# Calculated ionisation energy, band gap and electron affinity of films that contain gallium

The table below lists the ionisation energy, band gap and electron affinity of 8 films that contain gallium, calculated at the LAK level with VASP. The crystal structures were relaxed beforehand with PBEsol.

| crystal | crystal structure | film | ionisation energy (eV) | band gap (eV) | electron affinity (eV) |
|---|---|---|---|---|---|
| GaInS2(100) | Pmn2_1 | 3.8 Å | 5.89 | 1.6 | 4.336 |
| GaInAs2(100) | Pmn2_1 | 6.2 Å | 5.22 | 0.8 | 4.470 |
| AlGaSbAs(11-20) | P3m1 | 8.3 Å | 5.16 | 1.4 | 3.800 |
| Al2GaInP4(010) | Cm | 3.9 Å | 6.11 | 2.5 | 3.597 |
| Ga3In2As3P2(010) | Imm2 | 8.1 Å | 5.19 | 1.3 | 3.930 |
| Ga5As4P(11-20) | R3m | 7.9 Å | 5.34 | 1.5 | 3.874 |
| GaTlTe2(101) | I4/mcm | 7.9 Å | 4.90 | 1.2 | 3.693 |
| GaIn4SbAs4(11-20) | R3m | 8.6 Å | 5.08 | 1.3 | 3.757 |

Crystals whose ionisation energy is higher mostly show a larger band gap as well. This does not hold for every pair. GaInAs2(100) has the higher ionisation energy (5.22 eV against 5.08 eV for GaIn4SbAs4(11-20)), yet its band gap is smaller: 0.8 eV against 1.3 eV.